**Calculated maximum atomic spin moment and gap between filled and empty levels for point defects in crystals that contain sodium**

For each of 8 point defects in crystals that contain sodium, the following table gives the maximum atomic spin moment and gap between filled and empty levels as calculated with HSEsol in VASP. Before these calculations, the structures had been relaxed with PBEsol.

\begin{tabular}{lrrrr}
\hline
crystal & crystal structure & defect & max. spin moment of an atom (μB) & gap between filled and empty levels (eV) \\
\hline
KNaMg2As2 & P4mm & K vacancy, cell of 23 atoms & 0.12 & 0.0 \\
NaInSe2 & R-3m & 25\% Ti & 0.87 & 0.7 \\
Na6MnTe4 & P6\_3mc & 12.5\% Sb & 4.38 & 0.5 \\
NaF & rock salt & Zn-doped, cell of 32 atoms & 0.40 & 1.1 \\
NaMnO2 & P-1 & Na vacancy, cell of 31 atoms & 3.71 & 0.8 \\
NaPF6 & R-3 & P vacancy, cell of 31 atoms & 0.77 & 0.6 \\
K3NaCr2O8 & P-3m1 & 12.5\% Br & 0.90 & 2.2 \\
NaV3O8 & P2\_1/m & 16.7\% Hf & 0.71 & 0.6 \\
\hline
\end{tabular}

Of all entries, the K vacancy in KNaMg2As2 has the smallest maximum atomic spin moment at 0.12 μB, whereas Na6MnTe4 with 12.5% Sb reaches 4.38 μB, the largest maximum atomic spin moment listed. For these entries, knowing the maximum atomic spin moment does not allow the gap between filled and empty levels to be judged in any clear way.